Computed values: volume per atom and formation energy of crystals that contain titanium

The table covers 13 crystals that contain titanium. Its columns give the volume per atom and formation energy, computed with r2SCAN in GPAW 26.7.0. Unlike the other values, the mean atomic mass is simply worked out from the formula.

| crystal | structure | volume per atom (Å³) | formation energy (eV/atom) | mean atomic mass (u) |
|---|---|---|---|---|
| TiSi5C6 | P3m1 | 10.8 | −0.28 | 21.70 |
| ZrTiSn2O6 | P4/mmm | 13.1 | −2.39 | 47.25 |
| TiNiSiGe | Pmn2_1 | 13.6 | −0.39 | 51.82 |
| Ti2V2Si3Ge | Pmmm | 14.0 | −0.38 | 44.31 |
| Ti3TaSi3Ge | Pm | 15.1 | −0.67 | 60.18 |
| Ti3NbAl12 | Im-3m | 15.5 | −0.39 | 35.02 |
| HfTiMo2Si4 | Pmm2 | 15.6 | −0.30 | 66.32 |
| HfTiSi2Ge2 | P2 | 15.9 | −0.43 | 71.30 |
| ZrTiSi2 | Cmmm | 16.3 | −0.51 | 48.82 |
| Zr2TiTa5Si4 | Cmm2 | 16.7 | −0.67 | 103.95 |
| TiAlMo | half-Heusler | 18.8 | 0.57 | 56.93 |
| TiMoSe4 | Imma | 21.4 | −0.82 | 76.62 |
| Rb4TiSe4 | P-43m | 36.4 | −1.41 | 78.40 |

Rb4TiSe4 has the largest volume per atom in the table, at 36.4 Å³. TiSi5C6 has the smallest volume per atom, at 10.8 Å³. Compare the volume per atom with the mean atomic mass. In most cases the crystal whose volume per atom is larger also has the higher mean atomic mass. Ti3NbAl12 is an exception. Its volume per atom is larger than that of TiNiSiGe (15.5 Å³ against 13.6 Å³). Yet its mean atomic mass is lower: 35.02 u against 51.82 u. Split the table in two. The 8 crystals that contain silicon have a mean volume per atom of 14.8 Å³. The others have a mean of 21.0 Å³. Calculations like these do not tell us whether every crystal here can be made. Some exist only on paper.